### Work function, maximum atomic spin moment and density of states near the Fermi level computed for a set of films with (001) faces

Below are calculated work function, maximum atomic spin moment and density of states near the Fermi level for 6 films with (001) faces. The method throughout is vdW-DF-cx, and the code is SIESTA. We did not relax the structures again here. They come from an earlier relaxation with PBE.

```
crystal      crystal structure    film  work function (eV)  max. spin moment of an atom (μB)  DOS within 0.2 eV of the Fermi level (states/eV per atom)
Ni3Pt2(001)               C2/m  12.6 Å                 4.5                              0.83                                                        1.6
NiPd(001)                 Pmmn   5.4 Å                 4.6                              0.88                                                        1.9
Co3Cu2(001)               Immm  12.6 Å                 4.3                              1.60                                                        1.0
CoNiPt(001)               P2/m   6.4 Å                 5.0                              1.91                                                        1.3
Fe3Ni2(001)               Immm  13.3 Å                 3.9                              2.61                                                        0.9
FeCo4(001)                Immm  18.9 Å                 4.1                              2.62                                                        1.1
```

Of all the entries, FeCo4(001) has the largest maximum atomic spin moment, at 2.62 μB, and Ni3Pt2(001) has the smallest, at 0.83 μB. Where the maximum atomic spin moment is larger, the density of states near the Fermi level is usually lower. An exception to watch for is NiPd(001). Its maximum atomic spin moment of 0.88 μB is above the 0.83 μB of Ni3Pt2(001), and still its density of states near the Fermi level (1.9 states/eV per atom) is higher than that of Ni3Pt2(001) (1.6 states/eV per atom).